Calculated formation energy and maximum atomic spin moment for crystals of space group Fd-3m

We start from 8 crystals of space group Fd-3m. For each of them the table gives the formation energy and maximum atomic spin moment, calculated at the PBE level with VASP.

| crystal | formation energy (eV/atom) | max. spin moment of an atom (μB) |
|---|---|---|
| Mn8Fe4B | 0.24 | 2.6 |
| V6Ni6C | -0.19 | 0.0 |
| Co2Pd3GeSb | -0.08 | 1.2 |
| Cr2FeMo3B | 0.00 | 1.0 |
| Ta4Co2C | -0.39 | 0.7 |
| Nb6Ni6C | -0.29 | 0.0 |
| Ta6Ni6C | -0.36 | 0.0 |
| Ta3Fe2IrC | -0.43 | 0.0 |

In most cases, the crystal with the larger maximum atomic spin moment also has the higher formation energy. The tendency does not hold for Ta4Co2C and V6Ni6C. The maximum atomic spin moment of Ta4Co2C is larger, 0.7 μB against 0.0 μB, but its formation energy, -0.39 eV/atom, is lower than that of V6Ni6C, -0.19 eV/atom. Among the crystals that contain carbon, 5 in number, the maximum atomic spin moment averages 0.1 μB. The other crystals average 1.6 μB.